Results for crystals of space group P2/m that contain nitrogen: band gap and effective hole mass

The table below holds the band gap and effective hole mass of 7 crystals of space group P2/m that contain nitrogen. All values were calculated with PBE in FLEUR MaX-R8.1. The calculations start from structures relaxed earlier with PBEsol. Such calculations leave open whether each crystal here can actually be made, and a few are known only on paper.

```
crystal	band gap (eV)	hole mass (mₑ)
YAl2InN4	1.5	0.586
Sc3Ga2InN6	1.2	0.600
Y2ScInN4	0.8	0.417
YScAl2N4	0.6	0.468
Y2ScGaN4	0.5	0.349
Y6ScInN8	0.5	0.436
Y6ScGaN8	0.3	0.380
```

Crystals with a larger band gap tend to have a larger effective hole mass as well. A counterexample is YAl2InN4, whose band gap of 1.5 eV is larger than the 1.2 eV of Sc3Ga2InN6, while its effective hole mass, 0.586 mₑ, is smaller than the 0.600 mₑ found for Sc3Ga2InN6. At the extremes of band gap stand YAl2InN4 with 1.5 eV and Y6ScGaN8 with 0.3 eV. Among the crystals, 4 contain indium. Their mean band gap is 1.0 eV, that of the others 0.5 eV.